Below are maximum zone-centre phonon frequency without LO shift, minimum optical phonon frequency, lattice parameter c and minimum direct gap of 8 crystals of space group P2/c that contain oxygen. All values come from r2SCAN calculations run in the unnamed plane-wave code.

```
crystal  max. phonon at Γ, no LO shift (cm⁻¹)  min. optical phonon at Γ (cm⁻¹)  c (Å)  minimum direct gap (eV)
ZrHfO4                                    798                            113.0  6.016                      4.8
ZrTiO4                                    814                            111.9  5.772                      3.3
NbBiO4                                    741                             56.7  5.379                      2.5
YNbO4                                     805                            138.6  5.313                      4.2
YTaO4                                     815                            119.6  5.305                      5.0
NbInO4                                    807                            119.1  5.154                      3.9
ScTaO4                                    831                            115.6  5.111                      4.7
GeSnO4                                    791                            155.2  4.991                      2.4
```

In most cases a larger lattice parameter c comes with a lower minimum optical phonon frequency. YNbO4 and ScTaO4 run against this: YNbO4 has the larger lattice parameter c (5.313 Å against 5.111 Å), yet its minimum optical phonon frequency is higher, 138.6 cm⁻¹ against 115.6 cm⁻¹. The lattice parameter c spans 4.991 Å (GeSnO4) to 6.016 Å (ZrHfO4).